# Calculated minimum direct gaps of crystals of three elements

I used VASP 6.6.1 with HSE06 to calculate the minimum direct gaps of 18 crystals of three elements. The table collects the results. The structures used here were relaxed beforehand with r2SCAN. I did not calculate the mean atomic mass. It follows directly from the formula of each crystal.

| crystal | minimum direct gap (eV) | mean atomic mass (u) |
|---|---|---|
| CdPb4Te5 (I4/m) | 1.509 | 158 |
| SrAg2Te2 (P-3m1) | 1.722 | 112 |
| InCuTe2 (P-4m2) | 0.826 | 108 |
| CsAu2Cl3 (Cmcm) | 3.188 | 106 |
| AlIn2Sb3 (I-4m2) | 0.914 | 104 |
| AlGa6Sb7 (Imm2) | 0.950 | 93 |
| Cs3MgBr5 (I4/mcm) | 5.114 | 91 |
| MgZn2Te3 (Cmc2_1) | 2.499 | 90 |
| Ga3Sb2As (I-4m2) | 0.737 | 88 |
| LuInN2 (P4/mmm) | 0.761 | 79 |
| CrBiO3 (R3c) | 3.789 | 62 |
| AlBiO3 (R3c) | 4.113 | 57 |
| ZnGeP2 (P-4m2) | 1.158 | 50 |
| Y3ScO6 (R-3) | 6.200 | 41 |
| TiRuO3 (R3c) | 1.399 | 39 |
| AlGa2N3 (Cc) | 3.828 | 35 |
| InB3P4 (P-4m2) | 0.685 | 34 |
| AlPO4 (I-4) | 7.659 | 20 |

In this table the largest minimum direct gap belongs to AlPO4, with 7.659 eV, and the smallest minimum direct gap to InB3P4, with 0.685 eV. I see no clear relation between the minimum direct gap and the mean atomic mass in this table.